Crystals that contain oxygen, calculated effective electron mass and band gap

Entries: 14 crystals that contain oxygen. For each, effective electron mass and band gap as calculated with mBJ (VASP). Geometry from a prior relaxation with r2SCAN.

```
crystal            electron mass (mₑ)  band gap (eV)
NaZnCO3F (P-6m2)                  0.6            6.0
Sc2AsPO8 (I-4m2)                  0.9            5.3
Ge2SnO6 (C222)                    0.5            4.9
Zn2AlGa3O8 (R-3m)                 0.4            4.9
Ba2ZrHfO6 (Fm-3m)                 0.6            4.5
K2GePbO4 (C2)                     1.4            4.2
Ag2SO4 (Fddd)                     0.6            3.4
GeSnO4 (Cmmm)                     0.3            3.0
LuV2BiO8 (I-4)                    2.9            2.8
NbNO (C2/m)                       1.2            2.2
Sr3HfPb2O9 (Cmmm)                 0.2            1.4
NaLiBi2O6 (R32)                   0.7            1.3
GaInCu2O4 (C2/m)                  0.6            0.9
BaSrPb2O6 (Pmma)                  0.4            0.5
```

Band gap and effective electron mass show no consistent trend here.